Below are 9 crystals that contain nickel. For each, the maximum atomic spin moment and band gap are given. The values come from PBE calculations in CP2K. The geometries come from an earlier relaxation with r2SCAN. With PBE, band gaps usually come out too small.

| crystal | structure | max. spin moment of an atom (μB) | band gap (eV) |
|---|---|---|---|
| CaMgNi4O8 | I-4 | 0.754 | 0.21 |
| MgNi2O4 | I4_1/a | 0.771 | 0.00 |
| KNaNiF4 | I4mm | 1.601 | 2.04 |
| CrNiO4 | Cmcm | 1.483 | 0.45 |
| CaNi2O4 | I4_1/a | 0.737 | 0.54 |
| Sr2NiWO6 | I4/m | 1.639 | 1.31 |
| Ba2NiWO6 | Fm-3m | 1.653 | 1.35 |
| NiWPb2O6 | I4/m | 1.651 | 1.28 |
| Ca2NiWO6 | I4/m | 1.619 | 1.02 |

The band gap and the maximum atomic spin moment tend to rise together. A larger band gap usually comes with a larger maximum atomic spin moment. Not every pair fits. For KNaNiF4 the band gap is 2.04 eV and the maximum atomic spin moment is 1.601 μB. For NiWPb2O6 they are 1.28 eV and 1.651 μB. The maximum atomic spin moment of KNaNiF4 is smaller, although its band gap is larger. For the 4 crystals that contain tungsten, the maximum atomic spin moment averages 1.641 μB. The remaining crystals average 1.069 μB. Ba2NiWO6 has the largest maximum atomic spin moment in the table, 1.653 μB. CaNi2O4 has the smallest maximum atomic spin moment, 0.737 μB.